# Crystals of space group I2_12_12_1 that contain sulfur: formation energy and lattice parameter b

The table below lists the formation energy and lattice parameter b of 13 crystals of space group I2_12_12_1 that contain sulfur, calculated with MACE-MPA-0 in MACE 0.3.16. The mean atomic mass listed was obtained from the formula of each crystal.

```
crystal,formation energy (eV/atom),mean atomic mass (u),b (Å)
InAgSeS,-0.436,83,6.15
Zn2HgS3,-0.412,71,6.69
LaTiS2N,-1.622,53,6.25
InCuSeS,-0.469,72,5.74
SnSeS,-0.316,77,6.06
Na2MgSeS,-1.113,36,6.43
SiSeS,-0.519,46,5.87
ZrSeS,-1.125,67,6.16
ZnCdSeS,-0.688,72,5.82
AlAgSeS,-0.690,61,6.06
GeSeS,-0.291,61,5.89
InAuSeS,-0.307,106,6.23
GaAgSeS,-0.490,72,6.05
```

The lattice parameter b was largest for Zn2HgS3 (6.69 Å) and smallest for InCuSeS (5.74 Å). Across these crystals, the lattice parameter b gave no useful indication of the formation energy. InAgSeS and ZrSeS had nearly the same lattice parameter b (6.15 Å and 6.16 Å) but clearly different formation energy: -0.436 eV/atom against -1.125 eV/atom.